Computed band gaps for crystals of space group P3m1

For 7 crystals of space group P3m1, we calculated the band gaps. The calculations used rev-vdW-DF2 and were carried out in Quantum ESPRESSO. The atomic positions and cells come from an earlier relaxation with PBE. The mean atomic mass is not a computed result. It follows directly from each formula.

| crystal | band gap (eV) | mean atomic mass (u) |
|---|---|---|
| In2PN | 0.0 | 69 |
| LuAlO3 | 2.9 | 50 |
| Ga2PN | 0.0 | 46 |
| Ga3AlN4 | 2.1 | 37 |
| Al2PN | 0.0 | 25 |
| SiC | 2.0 | 20 |
| B2PN | 0.5 | 17 |

The mean band gap comes to 0.1 eV for the 4 crystals that contain phosphorus. It comes to 2.3 eV for all the others. In this table, the band gap and the mean atomic mass show no clear relation.